Calculated volume per atom and density of crystals of space group Pmm2

For each of 9 crystals of space group Pmm2, we calculated the volume per atom and density with PBEsol, using SIESTA, and the results are collected in the table below.

| crystal | volume per atom (Å³) | density (g/cm³) |
|---|---|---|
| In2BiSb | 28.9 | 8.049 |
| Ga2In2As3P | 25.0 | 5.191 |
| Ti3NbO8 | 17.4 | 2.904 |
| In12CuAg2Au | 24.0 | 8.019 |
| TiTaV2Si4 | 14.0 | 6.552 |
| HfTa3Si4 | 16.0 | 10.792 |
| Ni2AgSn | 14.3 | 9.980 |
| Si7C | 17.4 | 2.490 |
| Nb4Zn3Al6Si3 | 15.0 | 5.633 |

In this table the volume per atom and the density show no clear relation to each other. The relation we use throughout is simple. Density is the mean atomic mass over the volume per atom, and with units of u and Å³ the result must be multiplied by 1.6605 to give g/cm³. The mean volume per atom is 26.0 Å³ for the 3 crystals that contain indium and 15.7 Å³ for all other crystals in the table. The volume per atom ranges from 14.0 Å³ for TiTaV2Si4 up to 28.9 Å³ for In2BiSb.

Whether all of these crystals can be made is not something these calculations can answer. Some of them exist only on paper.